### Computed ionisation energy, electron affinity and minimum direct gap for sheets that contain hafnium

What follows are the calculated ionisation energy, electron affinity and minimum direct gap of 16 sheets that contain hafnium. The method was PBE+D3(BJ), and the program was GPAW.

```
crystal                       form  ionisation energy (eV)  electron affinity (eV)  minimum direct gap (eV)
Zr2HfTiS8             single layer                    6.43                    5.64                     1.14
ZrHfS4                    3 layers                    6.34                    5.36                     1.00
ZrHf3S8                   2 layers                    6.34                    5.27                     1.07
HfS2         turned 180°, S over S                    6.34                    5.27                     1.89
Hf3TiS8                   3 layers                    6.20                    5.59                     0.60
ZrHfTiS6              single layer                    6.17                    5.49                     1.10
ZrHf2Ti2S10           single layer                    6.12                    5.52                     0.95
HfTiS4                    3 layers                    6.02                    5.75                     0.30
HfPtS4                single layer                    6.00                    5.17                     1.09
ZrHfSe2S2                 3 layers                    5.72                    5.22                     0.51
Hf4Se5S3              single layer                    5.65                    5.03                     0.65
ZrHf2Se4S2            single layer                    5.63                    5.04                     0.69
Hf2Se3S                   2 layers                    5.58                    5.09                     0.54
ZrHfSe4               single layer                    5.49                    5.09                     0.42
ZrHf3Se8              single layer                    5.48                    5.03                     0.46
LiHf2CuSe5                2 layers                    4.58                    4.24                     0.34
```

Look down the table, and a pattern appears. A larger minimum direct gap generally goes with a higher ionisation energy. Hf2Se3S and HfTiS4 break the pattern. The minimum direct gap of Hf2Se3S, 0.54 eV, is larger than the 0.30 eV of HfTiS4. Even so, its ionisation energy is lower: 5.58 eV against 6.02 eV.